We calculated the density of states near the Fermi level and work function of 13 sheets that contain tantalum with LDA, using VASP 6.6.1, and the results are listed below. All structures used here were first relaxed with PBE+D3(BJ).

```json
[
  {"crystal": "TaNbO4", "form": "2 layers", "DOS within 0.2 eV of the Fermi level (states/eV per atom)": 0.518, "work function (eV)": 7.30},
  {"crystal": "TaMoS4", "form": "2 layers", "DOS within 0.2 eV of the Fermi level (states/eV per atom)": 0.478, "work function (eV)": 6.23},
  {"crystal": "TaS2", "form": "5 layers", "DOS within 0.2 eV of the Fermi level (states/eV per atom)": 0.757, "work function (eV)": 6.20},
  {"crystal": "Ta2WS6", "form": "2 layers", "DOS within 0.2 eV of the Fermi level (states/eV per atom)": 0.546, "work function (eV)": 6.18},
  {"crystal": "TaWSe2S2", "form": "single layer", "DOS within 0.2 eV of the Fermi level (states/eV per atom)": 0.597, "work function (eV)": 5.82},
  {"crystal": "TaSnS4", "form": "3 layers", "DOS within 0.2 eV of the Fermi level (states/eV per atom)": 0.401, "work function (eV)": 5.81},
  {"crystal": "TaSnSe2S2", "form": "2 layers", "DOS within 0.2 eV of the Fermi level (states/eV per atom)": 0.410, "work function (eV)": 5.71},
  {"crystal": "TaSe2", "form": "single layer", "DOS within 0.2 eV of the Fermi level (states/eV per atom)": 0.817, "work function (eV)": 5.65},
  {"crystal": "TaSbSe4", "form": "single layer", "DOS within 0.2 eV of the Fermi level (states/eV per atom)": 0.282, "work function (eV)": 5.65},
  {"crystal": "TaSnSe4", "form": "single layer", "DOS within 0.2 eV of the Fermi level (states/eV per atom)": 0.439, "work function (eV)": 5.56},
  {"crystal": "Hf3TaSe5S3", "form": "2 layers", "DOS within 0.2 eV of the Fermi level (states/eV per atom)": 0.289, "work function (eV)": 5.37},
  {"crystal": "TiTaSe2S2", "form": "single layer", "DOS within 0.2 eV of the Fermi level (states/eV per atom)": 0.475, "work function (eV)": 5.33},
  {"crystal": "TaPtSeS3", "form": "2 layers", "DOS within 0.2 eV of the Fermi level (states/eV per atom)": 0.601, "work function (eV)": 5.19}
]
```

In this table there is no clear relation between density of states near the Fermi level and work function. Averaged over the 8 crystals that contain selenium, the work function is 5.54 eV, compared with 6.34 eV for the rest. TaNbO4 comes out on top in work function, at 7.30 eV, while TaPtSeS3 sits at the bottom with 5.19 eV.